## Mean nearest-neighbour distance and density of crystals that contain indium, computed values

For 12 crystals that contain indium, the mean nearest-neighbour distance and density given here were obtained from PBEsol calculations carried out with the unnamed plane-wave code.

| crystal | mean nearest-neighbour distance (Å) | density (g/cm³) |
|---|---|---|
| Al2InBN4 (Cm) | 1.7625 | 4.73 |
| In2NiH4 (I4/mmm) | 1.8537 | 6.23 |
| BeInN (Cmce) | 1.8791 | 5.80 |
| GaInCuO4 (R3m) | 1.9695 | 6.41 |
| In2O3 (R-3) | 2.1236 | 6.84 |
| In2Pb3O6 (I4/mmm) | 2.1831 | 9.02 |
| Ga3InP4 (P-43m) | 2.3883 | 4.35 |
| InPdSn (Amm2) | 2.8347 | 9.07 |
| Al3In (P-6m2) | 2.8634 | 4.33 |
| In4Sb3I3 (P2/m) | 2.9095 | 6.04 |
| Sr2Mg3InAg2 (I4mm) | 3.0368 | 4.81 |
| AlIn3 (Cu3Au type) | 3.2178 | 6.55 |

Within this set, knowing the mean nearest-neighbour distance of a crystal says little about its density.